Computed elastic constant C44 and Debye temperature for a set of crystals of two elements

Calculations with PBEsol in the unnamed code supply the elastic constant C44 and Debye temperature of the 11 crystals of two elements shown below. The mean atomic mass given in the table is determined by the composition alone and does not derive from the calculations.

| crystal | structure | mean atomic mass (u) | C44 (GPa) | elastic Debye temperature (K) |
|---|---|---|---|---|
| Cd3Ni | Cu3Au type | 99.0 | 47 | 234.2 |
| YAu | CsCl type | 142.9 | 37 | 207.5 |
| Ta8Pd | I4/mmm | 172.7 | 83 | 277.7 |
| Cu3N | ReO3 type | 51.2 | 19 | 363.7 |
| NbRh3 | Cu3Au type | 100.4 | 202 | 511.7 |
| SiSn5 | P-3m1 | 103.6 | 22 | 216.1 |
| Nb3W5 | Im-3m | 149.7 | 100 | 357.5 |
| W2N | P-31m | 127.2 | 195 | 411.6 |
| LuAu2 | I4/mmm | 189.6 | 51 | 216.4 |
| LiIn3 | Cu3Au type | 87.8 | 12 | 168.5 |
| V3W5 | Im-3m | 134.0 | 94 | 363.5 |

Crystals with a higher elastic constant C44 tend, on the whole, to have a higher Debye temperature as well. The tendency does not hold for LuAu2 and Cu3N. With an elastic constant C44 of 51 GPa, LuAu2 lies above Cu3N at 19 GPa, yet the Debye temperature of LuAu2 is lower, with 216.4 K against 363.7 K. At the upper end of the range in elastic constant C44 stands NbRh3, with 202 GPa. At the lower end stands LiIn3, with 12 GPa.